**The gap between filled and empty levels, maximum shift of a host atom and defect formation energy of point defects in crystals that contain silicon**

Using the unnamed code and r2SCAN, I worked out the gap between filled and empty levels, maximum shift of a host atom and defect formation energy of 13 point defects in crystals that contain silicon. The results are gathered in the table.

| crystal | crystal structure | defect | gap between filled and empty levels (eV) | max. shift of a host atom (Å) | defect formation energy (eV) |
|---|---|---|---|---|---|
| SiGe3O8 | C2 | O vacancy (site 3 of 4), cell of 23 atoms | 4.6 | 0.509 | 4.2 |
| SnSiO4 | C222_1 | O vacancy (site 2 of 2), cell of 23 atoms | 3.7 | 0.501 | 3.7 |
| SiS2 | I-42d | S vacancy, cell of 23 atoms | 3.1 | 0.493 | 1.4 |
| SiGe2SnO8 | C2/m | O vacancy (next to 2 Ge and 1 Sn), cell of 35 atoms | 2.9 | 0.522 | 4.5 |
| YScSi2O7 | C2/m | Si interstitial, cell of 45 atoms | 1.7 | 0.938 | 4.9 |
| YSiTe3 | – | Si-on-Te antisite, sheet, cell of 40 atoms | 1.0 | 0.085 | 3.4 |
| Si2Ge | Cm | Ge-on-Si antisite (site 2 of 8), cell of 24 atoms | 0.7 | 0.033 | 0.0 |
| SiS | – | S vacancy, sheet, cell of 47 atoms | 0.5 | 0.389 | 1.3 |
| Si13Sn | R3 | Xe interstitial, cell of 43 atoms | 0.0 | 1.584 | 7.8 |
| SiSn | Imm2 | Si-on-Sn antisite (site 2 of 3), cell of 30 atoms | 0.0 | 0.200 | 0.3 |
| SiGe4Sn3 | Cm | Sn-on-Si antisite, cell of 32 atoms | 0.0 | 0.214 | 0.1 |
| CoSi | P2_13 | B interstitial, cell of 33 atoms | 0.0 | 0.305 | 3.4 |
| Si11Ge3 | Cm | Si vacancy (site 9 of 11), cell of 55 atoms | 0.0 | 0.325 | 3.7 |

- The highest defect formation energy in the table belongs to the Xe interstitial in Si13Sn, at 7.8 eV, and the lowest to the Ge-on-Si antisite in Si2Ge, at 0.0 eV.
- I see a general tendency for the maximum shift of a host atom to be larger when the defect formation energy is higher. It is a tendency, not a law.
- The rule does not hold for the Si-on-Te antisite in YSiTe3 compared with the S vacancy in SiS. Its defect formation energy is higher (3.4 eV versus 1.3 eV), but its maximum shift of a host atom is smaller (0.085 Å versus 0.389 Å).
- Likewise, the Si vacancy in Si11Ge3 has a higher defect formation energy than the S vacancy in SiS2 (3.7 eV and 1.4 eV), while the maximum shift of a host atom of the Si vacancy in Si11Ge3, 0.325 Å, is smaller than the 0.493 Å of the S vacancy in SiS2.

The defects carry no charge, and their energies refer to atoms exchanged with the pure elements.